Table of calculated formation energy and mean nearest-neighbour distance for crystals that contain indium

The formation energy and mean nearest-neighbour distance reported here for 16 crystals that contain indium are calculated values. They were obtained with Quantum ESPRESSO 7.5, using vdW-DF3-opt1.

```json
[
  {"crystal": "ZnInCdCuS4", "structure": "I-4", "formation energy (eV/atom)": -0.69, "mean nearest-neighbour distance (Å)": 2.35},
  {"crystal": "InB2SbP2", "structure": "P3m1", "formation energy (eV/atom)": 0.23, "mean nearest-neighbour distance (Å)": 2.17},
  {"crystal": "InCd2CuS4", "structure": "I-42m", "formation energy (eV/atom)": -0.63, "mean nearest-neighbour distance (Å)": 2.38},
  {"crystal": "InSiTe3", "structure": "P-31m", "formation energy (eV/atom)": -0.20, "mean nearest-neighbour distance (Å)": 2.58},
  {"crystal": "Ta3In", "structure": "P4/mmm", "formation energy (eV/atom)": 0.05, "mean nearest-neighbour distance (Å)": 2.86},
  {"crystal": "InAg5", "structure": "P-62m", "formation energy (eV/atom)": -0.04, "mean nearest-neighbour distance (Å)": 2.91},
  {"crystal": "InGeTe3", "structure": "P-31m", "formation energy (eV/atom)": -0.17, "mean nearest-neighbour distance (Å)": 2.64},
  {"crystal": "Nb3In", "structure": "P4/mmm", "formation energy (eV/atom)": -0.03, "mean nearest-neighbour distance (Å)": 2.85},
  {"crystal": "InCu5", "structure": "P-62m", "formation energy (eV/atom)": 0.03, "mean nearest-neighbour distance (Å)": 2.57},
  {"crystal": "Ti3In", "structure": "P4/mmm", "formation energy (eV/atom)": -0.10, "mean nearest-neighbour distance (Å)": 2.80},
  {"crystal": "InN", "structure": "wurtzite", "formation energy (eV/atom)": -0.09, "mean nearest-neighbour distance (Å)": 2.16},
  {"crystal": "InPd5", "structure": "P-62m", "formation energy (eV/atom)": -0.31, "mean nearest-neighbour distance (Å)": 2.78},
  {"crystal": "AlIn6Sb7", "structure": "R3", "formation energy (eV/atom)": -0.09, "mean nearest-neighbour distance (Å)": 2.77},
  {"crystal": "GaIn6Sb7", "structure": "R3", "formation energy (eV/atom)": -0.08, "mean nearest-neighbour distance (Å)": 2.77},
  {"crystal": "In2Ge2Te5", "structure": "P-3m1", "formation energy (eV/atom)": -0.19, "mean nearest-neighbour distance (Å)": 2.89},
  {"crystal": "Zn2InCuS4", "structure": "I-42m", "formation energy (eV/atom)": -0.74, "mean nearest-neighbour distance (Å)": 2.32}
]
```

The formation energy does not follow the mean nearest-neighbour distance in any clear way for these crystals. The 3 crystals that contain sulfur have a mean formation energy of -0.69 eV/atom, whereas the mean for the remaining crystals is -0.08 eV/atom.